The following table gives the formation energy, density of states near the Fermi level and mean nearest-neighbour distance of 10 crystals of three elements, as calculated in Quantum ESPRESSO with PBEsol. The mean atomic mass in the table is not a result of the calculations. It follows directly from the formula.

```
crystal      structure  mean atomic mass (u)  formation energy (eV/atom)  DOS within 0.2 eV of the Fermi level (states/eV per atom)  mean nearest-neighbour distance (Å)
CoCuPt    half-Heusler                 105.9                        0.52                                                       1.16                                2.405
Nb2WMo            Cmmm                 116.4                       −0.07                                                       0.61                                2.759
SbSe2F        P4_2/mmc                  74.7                       −0.11                                                       0.78                                2.511
AlSi2Se6          C222                  61.9                       −0.18                                                       0.67                                2.293
Cr3AlN           Pm-3m                  39.4                       −0.39                                                       1.06                                2.048
LaIn2Ni           Cmmm                 106.8                       −0.45                                                       0.71                                2.742
Al3AuRu2        P4/mmm                  80.0                       −0.63                                                       0.23                                2.570
NbCr2N3           Immm                  39.8                       −0.79                                                       0.34                                2.037
Ti2Ta3C5          C2/m                  69.9                       −0.84                                                       0.30                                2.172
CoNiO3             R-3                  33.1                       −1.02                                                       0.45                                1.873
```

- The formation energy and the density of states near the Fermi level mostly move in the same direction. A crystal with a higher formation energy usually also has a higher density of states near the Fermi level.
- Comparing Nb2WMo with Cr3AlN shows an exception. The formation energy of Nb2WMo is higher (−0.07 eV/atom against −0.39 eV/atom), while its density of states near the Fermi level is lower (0.61 states/eV per atom against 1.06 states/eV per atom).
- Of the crystals in the table, CoCuPt has the highest formation energy, at 0.52 eV/atom, and CoNiO3 has the lowest, at −1.02 eV/atom.